## Computed linear thermal expansion coefficient at 300 K and elastic constant C11, crystals that contain rhodium

This page collects linear thermal expansion coefficient at 300 K and elastic constant C11 for 18 crystals that contain rhodium. All values come from PBEsol calculations in Quantum ESPRESSO.

| crystal | structure | linear thermal expansion at 300 K (×10⁻⁶/K) | C11 (GPa) |
|---|---|---|---|
| Li2InRh | F-43m | 14.2 | 95 |
| LiGa2Rh | Heusler | 14.8 | 142 |
| YRh | CsCl type | 9.5 | 166 |
| MgRh | CsCl type | 11.9 | 186 |
| BaRh2P2 | I4/mmm | 11.0 | 191 |
| Al3Rh | Cu3Au type | 14.6 | 217 |
| Al2CuRh | P4/mmm | 12.5 | 228 |
| YRh2 | cubic Laves | 8.5 | 244 |
| Al2NiRh | P4/mmm | 10.5 | 265 |
| ScRh3 | Cu3Au type | 9.2 | 285 |
| Al2RhIr | P4/mmm | 8.2 | 335 |
| HfRh3 | Cu3Au type | 8.0 | 356 |
| AlCuRh2 | P4/mmm | 9.1 | 371 |
| YRh3B | Pm-3m | 7.5 | 384 |
| BeRh | CsCl type | 8.7 | 407 |
| NbRh3 | Cu3Au type | 7.3 | 447 |
| VRh | P4/mmm | 8.9 | 462 |
| TaRh3 | Cu3Au type | 7.1 | 464 |

Crystals with a higher elastic constant C11 mostly have a smaller linear thermal expansion coefficient at 300 K. The tendency does not hold for Al2CuRh and YRh. With 228 GPa against 166 GPa, Al2CuRh has the higher elastic constant C11, yet its linear thermal expansion coefficient at 300 K (12.5 ×10⁻⁶/K) is larger than that of YRh (9.5 ×10⁻⁶/K). VRh and HfRh3 likewise go against it. With 462 GPa, VRh has a higher elastic constant C11 than HfRh3 with 356 GPa, yet the linear thermal expansion coefficient at 300 K of VRh (8.9 ×10⁻⁶/K) is larger than that of HfRh3 (8.0 ×10⁻⁶/K). Of all crystals in the table, TaRh3 has the highest elastic constant C11 (464 GPa) and Li2InRh the lowest (95 GPa).